In this example, 13 crystals that contain vanadium are compared. Their net spin moments per atom were calculated with r2SCAN, using the unnamed plane-wave code. Before these calculations, the crystal structures had been relaxed with PBE. No calculation is needed for the mean atomic mass, since it follows from the formula of each crystal.

\begin{tabular}{lrrr}
\hline
crystal & structure & net moment per atom (μB) & mean atomic mass (u) \\
\hline
VMnCrAlO6 & R3 & 0.90 & 28.09 \\
VCr2AlO6 & R3 & 0.80 & 27.79 \\
VCr3C4 & Pmmm & 0.73 & 31.87 \\
TiV3O8 & Pmm2 & 0.25 & 27.39 \\
TiV3O8 & Immm & 0.25 & 27.39 \\
KLaV2O6 & P4/mmm & 0.20 & 37.59 \\
Ti2TaVO8 & P1 & 0.17 & 37.97 \\
TiVO4 & C2/c & 0.17 & 27.13 \\
SrMgVO4 & I4mm & 0.14 & 32.41 \\
Zr11VO24 & Pmm2 & 0.03 & 39.96 \\
V2PBr & Amm2 & 0.00 & 53.19 \\
VWO4 & Cmmm & 0.00 & 49.80 \\
V2Te2S & P-6m2 & 0.00 & 77.83 \\
\hline
\end{tabular}

As a rule, crystals with a higher mean atomic mass are seen to have a smaller net spin moment per atom, although there are exceptions. An exception to this tendency is formed by VCr3C4 and TiVO4. The mean atomic mass of VCr3C4 is higher (31.87 u against 27.13 u), yet its net spin moment per atom (0.73 μB) is larger than that of TiVO4 (0.17 μB). A further exception is found for VMnCrAlO6 and TiV3O8 (Pmm2). The higher mean atomic mass is held by VMnCrAlO6 (28.09 u against 27.39 u), yet its net spin moment per atom is larger: 0.90 μB compared with 0.25 μB for TiV3O8 (Pmm2). VCr2AlO6 and TiV3O8 (Pmm2) have nearly the same mean atomic mass, 27.79 u and 27.39 u, but clearly different values of net spin moment per atom: 0.80 μB for VCr2AlO6 and 0.25 μB for TiV3O8 (Pmm2).